Table of effective electron mass, density and mean nearest-neighbour distance for crystals that contain bromine

My calculations with PBE+D4 in VASP 6.6.1 gave the effective electron mass, density and mean nearest-neighbour distance of the 6 crystals that contain bromine shown in the table. The mean atomic mass follows from the formula of each crystal and was not obtained from the calculations.

| crystal | mean atomic mass (u) | electron mass (mₑ) | density (g/cm³) | mean nearest-neighbour distance (Å) |
|---|---|---|---|---|
| Cu6Br3N (Fm-3m) | 63.50 | 0.3 | 6.25 | 2.2142 |
| Cd2BrCl3 (P3m1) | 68.51 | 0.3 | 4.36 | 2.6841 |
| CaCdBr4 (P2/m) | 78.68 | 0.4 | 4.28 | 2.8270 |
| Zn2BrCl3 (P3m1) | 52.84 | 0.3 | 3.92 | 2.5026 |
| Mg2BrCl3 (P3m1) | 39.14 | 0.4 | 2.77 | 2.5378 |
| Ca2BrCl3 (P3m1) | 44.40 | 1.0 | 2.57 | 2.7683 |

The density ranges from 2.57 g/cm³ for Ca2BrCl3 to 6.25 g/cm³ for Cu6Br3N. Crystals with a higher density mostly have a smaller effective electron mass, though this is a tendency and not a strict rule. An example that breaks the pattern is CaCdBr4 compared with Zn2BrCl3. Its density (4.28 g/cm³) is higher than that of Zn2BrCl3 (3.92 g/cm³), and still its effective electron mass (0.4 mₑ) is larger than the 0.3 mₑ of Zn2BrCl3.